For 10 films that contain oxygen we tabulate the electron affinity and minimum direct gap. These are computed results, obtained with PBE using GPAW 26.7.0 with local orbitals.

```
crystal          crystal structure    film  electron affinity (eV)  minimum direct gap (eV)
ZrSiO4(001)                 I4_1/a   5.3 Å                   3.494                    3.874
SiO2(0001)                  P3_221  11.0 Å                   4.279                    3.866
TaAlO4(001)                   C2/m  12.4 Å                   3.284                    3.722
ZrO2(100)                 P4_2/nmc   9.0 Å                   2.452                    2.901
CaV2O6(010)                   C2/m   7.3 Å                   4.352                    2.827
TiGe2O6(001)                    C2   5.9 Å                   4.788                    2.821
CdMoSnO6(11-20)               P312   5.3 Å                   5.087                    2.367
Ge2N2O(010)                 Cmc2_1  11.7 Å                   4.688                    1.790
TiO2(001)                 I4_1/amd   9.7 Å                   4.890                    1.694
InCuO2(11-20)                 R-3m   6.7 Å                   4.402                    0.261
```

For the minimum direct gap, the extremes are ZrSiO4(001) (3.874 eV) and InCuO2(11-20) (0.261 eV), the former being the largest and the latter the smallest. There is a tendency, rather than a strict rule, for a larger minimum direct gap to accompany a smaller electron affinity. Compare CdMoSnO6(11-20) with InCuO2(11-20). The minimum direct gap is 2.367 eV for CdMoSnO6(11-20) and 0.261 eV for InCuO2(11-20), so CdMoSnO6(11-20) has the larger minimum direct gap, but its electron affinity is larger: 5.087 eV against 4.402 eV. Compare also ZrSiO4(001) with ZrO2(100). Of the two, ZrSiO4(001) has the larger minimum direct gap, 3.874 eV as opposed to 2.901 eV, and yet the larger electron affinity, 3.494 eV as opposed to 2.452 eV.